# Table of effective electron mass, band gap and effective hole mass, crystals that contain aluminium

For 6 crystals that contain aluminium, the effective electron mass, band gap and effective hole mass were calculated with LDA using GPAW 26.7.0. The results are collected in the following table. Structural relaxation was carried out separately, with PBEsol, before the present calculations.

```
crystal             electron mass (mₑ)  band gap (eV)  hole mass (mₑ)
Ga3AlAs4 (P3m1)                  0.041            0.6             0.1
AlCd2CuTe4 (I-42m)               0.067            0.7             0.2
Al8SbAs7 (Pm)                    0.137            1.1             0.3
Al3AsP2 (P3m1)                   0.320            1.2             0.3
Al2O3 (C2/m)                     0.381            4.6             4.1
MgAl2O4 (spinel)                 0.380            5.2             2.6
```

There is a general tendency for the effective electron mass to be larger in crystals whose band gap is larger. Comparing MgAl2O4 with Al2O3 gives a counterexample. The band gap is larger for MgAl2O4 (5.2 eV against 4.6 eV), while the effective electron mass is smaller (0.380 mₑ against 0.381 mₑ). For the 3 entries that contain arsenic, the band gap averages 1.0 eV. The remaining entries average 3.5 eV. Of the crystals in the table, MgAl2O4 has the largest band gap (5.2 eV) and Ga3AlAs4 the smallest (0.6 eV).